### Table of Poisson's ratio and Young's modulus for crystals that contain tin

Calculations with rigid-ion Morse in LAMMPS gave the Poisson's ratio and Young's modulus shown here. The table contains 18 crystals that contain tin.

```
crystal      structure  Poisson's ratio  Young's modulus (GPa)
Sr6SnO8          Fm-3m            0.257                  104.3
MgZn3Sn2O8        R-3m            0.355                  135.2
ZnSnO3             R32            0.296                  195.8
Ba2CaSn3O9        Cmmm            0.257                  225.9
BaSrTiSnO6      P4/nmm            0.264                  226.3
Ba7CaSn8O24      Pm-3m            0.254                  228.3
BaSr3Sn4O12      Im-3m            0.254                  228.4
BaSrTiSnO6       F-43m            0.262                  228.6
SrCaSn2O6       P4/mmm            0.254                  231.9
Ba4ZrSn3O12      Im-3m            0.252                  237.6
BaSrZrSnO6        Pmmm            0.260                  239.8
Ba2ZrSnO6        Fm-3m            0.256                  242.0
SiGe2SnO8           P2            0.283                  264.4
SiSn3O8            R-3            0.304                  291.6
Ti2Sn3O10      P-42_1m            0.261                  308.5
Zr2SiSnO8         Cmm2            0.288                  324.1
Ti2GeSnO8          P-1            0.261                  339.2
SiGe2SnO8         C2/m            0.277                  364.7
```

The Young's modulus varies without a clear pattern when the crystals are compared by Poisson's ratio. Sr6SnO8 and BaSr3Sn4O12 have nearly the same Poisson's ratio, at 0.257 and 0.254. Their values of the Young's modulus differ clearly, at 104.3 GPa and 228.4 GPa. The 8 crystals that contain barium have a mean Poisson's ratio of 0.257. The other crystals have a mean of 0.284. The Poisson's ratio ranges from 0.252 for Ba4ZrSn3O12 to 0.355 for MgZn3Sn2O8.

The calculations cover crystals that may never have been made. Some of them exist only on paper.